We list below the maximum atomic spin moment and maximum gap near the Fermi level of 7 point defects in crystals that contain zirconium. None of these numbers is measured: all come from HSEsol calculations run in the unnamed code. We did not relax the structures with the same method: that step had already been done with r2SCAN.

```
crystal,crystal structure,defect,max. spin moment of an atom (μB),max. gap near the Fermi level (eV)
ZrHfO4,P-4m2,25% Y,0.09,5.51
ZrHfSi2O8,I-4m2,"Si vacancy (site 2 of 2), cell of 35 atoms",0.87,3.52
La4Zr3HfO14,R-3m,"F-doped, cell of 44 atoms",0.08,3.49
Zr2HfTiO8,I-42m,"Nb-doped, cell of 60 atoms",0.55,2.78
Ba3Zr2O7,I4/mmm,"Zr vacancy, cell of 23 atoms",0.89,2.27
ZrO2,I4_1/amd,"P-doped, cell of 30 atoms",0.40,1.86
ZrHfTi2O8,Cmm2,"Bi-doped, cell of 48 atoms",0.13,1.61
```

Of all the crystals in the table, the Zr vacancy in Ba3Zr2O7 has the largest maximum atomic spin moment, 0.89 μB, and F-doped La4Zr3HfO14 the smallest, 0.08 μB. For these crystals, the maximum atomic spin moment does not rise or fall in any regular way with the maximum gap near the Fermi level. Although the Si vacancy in ZrHfSi2O8 and F-doped La4Zr3HfO14 are nearly equal in maximum gap near the Fermi level, at 3.52 eV and 3.49 eV, they differ clearly in maximum atomic spin moment, at 0.87 μB and 0.08 μB.